**Computed band gap, density and bulk modulus: crystals that contain lead**

Below are band gap, density and bulk modulus of 6 crystals that contain lead. All values were calculated with rev-vdW-DF2 in VASP.

```json
[
  {"crystal": "PbO", "structure": "Pmn2_1", "band gap (eV)": 1.7, "density (g/cm³)": 9.7, "bulk modulus (GPa)": 24.1},
  {"crystal": "Pb4TeSe3", "structure": "Pm-3m", "band gap (eV)": 0.2, "density (g/cm³)": 8.0, "bulk modulus (GPa)": 47.4},
  {"crystal": "CdPb2Cl6", "structure": "P3m1", "band gap (eV)": 2.7, "density (g/cm³)": 4.8, "bulk modulus (GPa)": 19.0},
  {"crystal": "PbSe", "structure": "CsCl type", "band gap (eV)": 0.0, "density (g/cm³)": 9.0, "bulk modulus (GPa)": 51.6},
  {"crystal": "ZrPbBr6", "structure": "P312", "band gap (eV)": 2.6, "density (g/cm³)": 4.7, "bulk modulus (GPa)": 10.5},
  {"crystal": "GePbO2", "structure": "P4mm", "band gap (eV)": 1.1, "density (g/cm³)": 7.8, "bulk modulus (GPa)": 42.3}
]
```

Density ranges from 4.7 g/cm³ for ZrPbBr6 to 9.7 g/cm³ for PbO. Where the bulk modulus is higher, the density is usually higher too. Compare Pb4TeSe3 and PbO: the bulk modulus is higher for Pb4TeSe3 (47.4 GPa, against 24.1 GPa), but the density is lower (8.0 g/cm³, against 9.7 g/cm³).